For 12 crystals that contain germanium, the shear modulus and formation energy were calculated with LDA using CP2K and are given below.

```
crystal       structure  shear modulus (GPa)  formation energy (eV/atom)
MgGeO3              R-3               107.41                      -2.401
Ge2SnS3              Cm                26.95                      -0.377
Ni3Ge        Cu3Au type               104.94                      -0.310
GeSn2Se6          P-31m                20.55                      -0.248
GeSe          rock salt                53.78                      -0.218
GeSn2Te2Se2        C2/m                16.10                      -0.176
GaTlGe2Te2          R3m                20.47                      -0.090
GeBi2Te2Se2        R-3m                21.44                      -0.021
SiGe3             P-4m2                59.11                       0.011
SiGe               Imm2                61.46                       0.016
Si5GeSn2          P-42m                51.19                       0.112
Si6GeSn5             Cm                33.96                       0.214
```

Among these crystals, the shear modulus is highest for MgGeO3, at 107.41 GPa, and lowest for GeSn2Te2Se2, at 16.10 GPa. The shear modulus does not follow the formation energy in any clear way here. The 3 crystals that contain tellurium have a mean shear modulus of 19.34 GPa. For the others, the mean is 57.71 GPa.